Computed mean nearest-neighbour distance and surface energy for films with (100) faces that contain selenium

What follows are the calculated mean nearest-neighbour distance and surface energy of 12 films with (100) faces that contain selenium. The method was MACE-MPA-0, and the program was MACE 0.3.16.

| crystal | crystal structure | film | mean nearest-neighbour distance (Å) | surface energy (J/m²) |
|---|---|---|---|---|
| Cd3Se2S(100) | Imm2 | 4.3 Å | 2.5391 | 0.2 |
| ZnCd2Se2S(100) | I-4m2 | 10.5 Å | 2.5110 | 0.3 |
| PbSe2(100) | I4/mcm | 12.8 Å | 2.6419 | 0.2 |
| SnPbTeSe(100) | P4/nmm | 4.4 Å | 2.9146 | 0.1 |
| FeSeS(100) | Pmn2_1 | 3.5 Å | 2.1726 | 0.8 |
| Cu3SbSe4(100) | I-42m | 5.7 Å | 2.3937 | 0.5 |
| Ga2In3Te3Se2(100) | C2/m | 9.5 Å | 2.7542 | 0.2 |
| Cd2SeS(100) | Pmn2_1 | 4.2 Å | 2.5279 | 0.2 |
| RuSe2(100) | Pnnm | 7.4 Å | 2.3929 | 1.4 |
| Zn4CdSe5(100) | I-4m2 | 6.2 Å | 2.4657 | 0.3 |
| Zn3TeSeS(100) | Imm2 | 4.0 Å | 2.3754 | 0.2 |
| Pb3TeSe2(100) | Immm | 4.5 Å | 2.8852 | 0.2 |

There is a clear tendency here. The surface energy is usually lower when the mean nearest-neighbour distance is larger. ZnCd2Se2S(100) and Zn3TeSeS(100) break the pattern. The mean nearest-neighbour distance of ZnCd2Se2S(100), 2.5110 Å, is larger than the 2.3754 Å of Zn3TeSeS(100). Even so, its surface energy is higher: 0.3 J/m² against 0.2 J/m². Take Cu3SbSe4(100) and RuSe2(100). Their mean nearest-neighbour distance is almost equal, at 2.3937 Å and 2.3929 Å. Yet the surface energy is 0.5 J/m² for one and 1.4 J/m² for the other. The mean nearest-neighbour distance spans a range from 2.1726 Å for FeSeS(100) to 2.9146 Å for SnPbTeSe(100).